The table below lists the shear modulus, Debye temperature and mean nearest-neighbour distance of 7 crystals of space group P6_3/mmc, calculated with SevenNet-l3i5 in SevenNet.

```
crystal,shear modulus (GPa),elastic Debye temperature (K),mean nearest-neighbour distance (Å)
Li2S,11.4,351.1,2.4867
MnPtGe,13.6,147.5,2.6077
LaAlAu,19.5,178.2,2.8825
TiAg3,25.4,220.6,2.8691
TiCuSb,31.1,264.8,2.6966
GaWN2,58.9,356.7,2.1736
Ti3GaN2,97.7,607.9,2.2042
```

As a tendency, a higher Debye temperature went with a smaller mean nearest-neighbour distance in this table. An exception to this was found in TiAg3 compared with MnPtGe: 220.6 K against 147.5 K for the Debye temperature, which is higher for TiAg3, but 2.8691 Å against 2.6077 Å for the mean nearest-neighbour distance, which is larger for TiAg3.